Values of volume per atom and density in crystals that contain scandium

Using MACE and MACE-MPA-0, we obtained the volume per atom and density of 12 crystals that contain scandium, listed in the table that follows. The mean atomic mass needs no calculation beyond the formula of each crystal.

```json
[
  {"crystal": "Sc5Pb3", "structure": "P6_3/mcm", "mean atomic mass (u)": 106, "volume per atom (Å³)": 24.769, "density (g/cm³)": 7.1},
  {"crystal": "Sc2GaInSe6", "structure": "R3", "mean atomic mass (u)": 75, "volume per atom (Å³)": 24.410, "density (g/cm³)": 5.1},
  {"crystal": "ScTaPb2O6", "structure": "Amm2", "mean atomic mass (u)": 74, "volume per atom (Å³)": 14.295, "density (g/cm³)": 8.6},
  {"crystal": "ScGa5Co", "structure": "P4/mmm", "mean atomic mass (u)": 65, "volume per atom (Å³)": 16.294, "density (g/cm³)": 6.6},
  {"crystal": "Lu2ScAlO6", "structure": "P-6m2", "mean atomic mass (u)": 52, "volume per atom (Å³)": 12.313, "density (g/cm³)": 7.0},
  {"crystal": "LaScTaNbO8", "structure": "I-4", "mean atomic mass (u)": 49, "volume per atom (Å³)": 12.943, "density (g/cm³)": 6.3},
  {"crystal": "ScNiP", "structure": "half-Heusler", "mean atomic mass (u)": 45, "volume per atom (Å³)": 15.020, "density (g/cm³)": 5.0},
  {"crystal": "ScGa4In3O12", "structure": "C2/m", "mean atomic mass (u)": 43, "volume per atom (Å³)": 11.850, "density (g/cm³)": 6.0},
  {"crystal": "Y2Sc3N5", "structure": "I4/mmm", "mean atomic mass (u)": 38, "volume per atom (Å³)": 12.955, "density (g/cm³)": 4.9},
  {"crystal": "Sr2ScMnO5F", "structure": "Pmmm", "mean atomic mass (u)": 37, "volume per atom (Å³)": 12.922, "density (g/cm³)": 4.8},
  {"crystal": "LuScAl2O6", "structure": "I-42m", "mean atomic mass (u)": 37, "volume per atom (Å³)": 9.737, "density (g/cm³)": 6.3},
  {"crystal": "YSc2TiO6", "structure": "P4/mmm", "mean atomic mass (u)": 32, "volume per atom (Å³)": 12.842, "density (g/cm³)": 4.2}
]
```

Of all the entries, Sc5Pb3 reaches the largest volume per atom (24.769 Å³), while LuScAl2O6 has the smallest volume per atom (9.737 Å³). Broadly, where the mean atomic mass is higher, the volume per atom is larger too. Lu2ScAlO6 and Y2Sc3N5 run against this pattern. Lu2ScAlO6 has the higher mean atomic mass (52 u vs. 38 u), and still its volume per atom, 12.313 Å³, is smaller than the 12.955 Å³ found for Y2Sc3N5. Sc2GaInSe6 and ScTaPb2O6 have almost the same mean atomic mass (75 u and 74 u) but a clearly different volume per atom: 24.410 Å³ against 14.295 Å³.

Whether all of these crystals can actually be made is not something these calculations can answer, and some of them are purely hypothetical.